## Calculated volume per atom, density and Fermi velocity of crystals with the fcc structure

The table below lists the volume per atom, density and Fermi velocity of 6 crystals with the fcc structure, all calculated with r2SCAN+rVV10 in the unnamed code.

| crystal | volume per atom (Å³) | density (g/cm³) | mean Fermi velocity (×10⁵ m/s) |
|---|---|---|---|
| Pd | 14.7 | 12.003 | 2.940 |
| Ir | 14.1 | 22.649 | 8.217 |
| Rh | 13.6 | 12.575 | 6.444 |
| Ru | 13.4 | 12.482 | 7.179 |
| Cu | 11.3 | 9.341 | 11.389 |
| Co | 10.7 | 9.138 | 5.473 |

The largest volume per atom in the table belongs to Pd, at 14.7 Å³, and the smallest to Co, at 10.7 Å³. Crystals with a higher density tend, on the whole, to have a larger volume per atom as well. This does not hold for every pair. Although the density of Rh (12.575 g/cm³) is higher than that of Pd (12.003 g/cm³), the volume per atom of Rh is smaller: 13.6 Å³ against 14.7 Å³. Dividing the mean atomic mass, in u, by the volume per atom, in Å³, and multiplying by 1.6605 gives the density in g/cm³.